The table lists the band gap and mean nearest-neighbour distance of 13 films that contain antimony. All values were calculated with PBEsol in VASP 6.6.1.

```
crystal             crystal structure                     film  band gap (eV)  mean nearest-neighbour distance (Å)
Al2B2SbAs3(010)                    Cm                    9.3 Å            0.4                               2.1930
SrZn2SbAs(11-20)                 P3m1                    4.3 Å            1.4                               2.6228
Al6SbAs5(10-10)                  P31m                   12.2 Å            1.3                               2.4543
GaIn2Sb2As(11-20)                P3m1                    8.8 Å            0.7                               2.6389
GaSbP6(11-20)                     R3m                   10.9 Å            0.0                               2.2916
Cu2Ag2SnSb(001)                     –  13 Å, Sb at the surface            0.0                               2.6850
InNi2Sb(100)                   Pmn2_1                    3.8 Å            0.0                               2.4901
Al5Sb4As(11-20)                   R3m                    6.4 Å            0.0                               2.6027
Al4Sb3As(010)                      Cm                    6.4 Å            0.0                               2.5617
AuPdSn4Sb4(010)                     –  12 Å, Sb at the surface            0.0                               2.7756
Cd2Si2SbP3(11-20)                   –   8 Å, Sb at the surface            0.4                               2.3255
Al3Ga2Sb4As(11-20)                R3m                    6.4 Å            0.0                               2.5955
ScNi2Sb(110)                  Heusler                    8.7 Å            0.0                               2.5520
```

The mean nearest-neighbour distance and the band gap show no clear relation in this table.